# Calculated mean nearest-neighbour distance and band gap of sheets that contain scandium

We calculated the mean nearest-neighbour distance and band gap of 9 sheets that contain scandium. The method was PBE, and the program was SIESTA. The results are in the table.

| crystal | mean nearest-neighbour distance (Å) | band gap (eV) |
|---|---|---|
| ScSbTeSe2 | 2.84 | 1.27 |
| Sc2TeSe2 | 2.72 | 1.09 |
| ScBi3Sb4Te8Se4 | 2.96 | 0.87 |
| ScSbTe3 | 2.95 | 0.52 |
| Sc2C2IBr | 2.12 | 0.00 |
| Sc3BiSb4Te8Se4 | 2.89 | 0.91 |
| ScGeSbTe4 | 2.94 | 0.81 |
| ScBiSb2Te4Se2 | 2.96 | 0.96 |
| Sc2GeTe4 | 2.87 | 0.00 |

We looked for a link between mean nearest-neighbour distance and band gap. The table showed none that was clear. The 5 crystals that contain selenium had a mean band gap of 1.02 eV. The others averaged 0.33 eV. Compare ScSbTeSe2 with Sc2GeTe4. Their mean nearest-neighbour distance values were close, 2.84 Å and 2.87 Å. Their band gap values, 1.27 eV and 0.00 eV, were clearly apart.